**Crystals of space group I-42m: Young's modulus and transverse speed of sound**

The values in the following table are the Young's modulus and transverse speed of sound of 17 crystals of space group I-42m. I obtained them from r2SCAN calculations carried out in VASP.

| crystal | Young's modulus (GPa) | transverse speed of sound (km/s) |
|---|---|---|
| Cu2HgI4 | 23.54 | 1.2 |
| GaAgHg2Se4 | 42.78 | 1.5 |
| ZrCdCu2Se4 | 38.68 | 1.6 |
| Ga2HgTe4 | 42.01 | 1.6 |
| GaAgHg2S4 | 47.10 | 1.7 |
| NbCu3Se4 | 44.29 | 1.7 |
| HfBeAg2S4 | 40.76 | 1.7 |
| AlCd2AgTe4 | 41.90 | 1.7 |
| ScGaAg2S4 | 35.74 | 1.7 |
| Cu2HgSiTe4 | 62.86 | 1.9 |
| AlCd2AgS4 | 51.70 | 2.1 |
| In2CdSnAs4 | 70.21 | 2.2 |
| BeAg2GeS4 | 70.12 | 2.4 |
| Ga2CdSiAs4 | 102.74 | 2.8 |
| Si7Sn | 148.12 | 4.5 |
| Si7Ge | 164.53 | 5.0 |
| Si7C | 205.54 | 5.8 |

The Young's modulus ranges from 23.54 GPa for Cu2HgI4 to 205.54 GPa for Si7C. Where one crystal has a higher Young's modulus than another, its transverse speed of sound is usually higher too. The tendency does not hold for GaAgHg2Se4 and ScGaAg2S4: with 42.78 GPa the Young's modulus of GaAgHg2Se4 is higher than the 35.74 GPa of ScGaAg2S4, while the transverse speed of sound of GaAgHg2Se4, 1.5 km/s, is lower than that of ScGaAg2S4, 1.7 km/s. A mean Young's modulus of 136.76 GPa for the 5 crystals that contain silicon stands against a mean of 45.74 GPa for all others.